Here we compare 11 crystals with the cubic perovskite structure that contain oxygen by their shear modulus, bulk modulus and lattice parameter a. Every value comes from an LAK calculation in VASP 6.6.1.

```
crystal  shear modulus (GPa)  bulk modulus (GPa)  a (Å)
SrPbO3                 67.12               121.4  4.277
BaSnO3                101.84               156.9  4.166
ZrSnO3                 77.33               160.3  4.190
CaSnO3                 92.84               169.8  4.032
KTaO3                 132.53               206.7  4.013
SrZrO3                 95.25               163.0  4.175
PbZrO3                 83.88               163.8  4.193
ZrGeO3                 72.37               164.8  4.151
SrHfO3                107.28               176.8  4.128
SrSnO3                101.04               167.6  4.080
TiGeO3                 90.71               186.9  3.901
```

SrPbO3 has the largest lattice parameter a in the table, 4.277 Å, while TiGeO3 has the smallest, 3.901 Å. The table shows an opposing tendency: a larger lattice parameter a usually goes with a lower bulk modulus. With a lattice parameter a of 4.193 Å, PbZrO3 outranks BaSnO3 at 4.166 Å. Its bulk modulus, however, comes out higher: 163.8 GPa for PbZrO3 against 156.9 GPa for BaSnO3.